Each row of the table is one of 10 films with (11-20) faces. The columns give the minimum direct gap, ionisation energy and electron affinity from PBE+D4 calculations. CP2K was used for all of them. Before these calculations, all structures had been relaxed with PBEsol.

| crystal | crystal structure | film | minimum direct gap (eV) | ionisation energy (eV) | electron affinity (eV) |
|---|---|---|---|---|---|
| CsRbH2(11-20) | R-3m | 8.6 Å | 2.2 | 3.0 | 0.8 |
| BaCa2S3(11-20) | P-3m1 | 4.1 Å | 2.9 | 4.7 | 1.8 |
| GaAlN2(11-20) | P3m1 | 9.4 Å | 2.4 | 5.8 | 3.4 |
| GaAl3N4(11-20) | P3m1 | 4.7 Å | 1.9 | 5.4 | 3.6 |
| CdZnS2(11-20) | P3m1 | 5.9 Å | 2.4 | 6.1 | 3.8 |
| GaBP2(11-20) | P3m1 | 7.0 Å | 1.2 | 5.2 | 4.2 |
| GaAs(11-20) | wurtzite | 6.0 Å | 1.3 | 5.2 | 4.3 |
| InAlN2(11-20) | P3m1 | 5.0 Å | 0.8 | 5.1 | 4.4 |
| LiAgF2(11-20) | P6_3/mmc | 5.9 Å | 2.0 | 6.3 | 4.4 |
| AlGaPN(11-20) | P3m1 | 5.3 Å | 1.3 | 5.5 | 4.4 |

The largest minimum direct gap in the table is that of BaCa2S3(11-20). The smallest is that of InAlN2(11-20). The electron affinity and the minimum direct gap tend to move in opposite directions. A larger electron affinity mostly comes with a smaller minimum direct gap. Compare LiAgF2(11-20) with GaBP2(11-20). The electron affinity of LiAgF2(11-20) is larger, 4.4 eV against 4.2 eV. But the minimum direct gap of LiAgF2(11-20) is larger, 2.0 eV against 1.2 eV.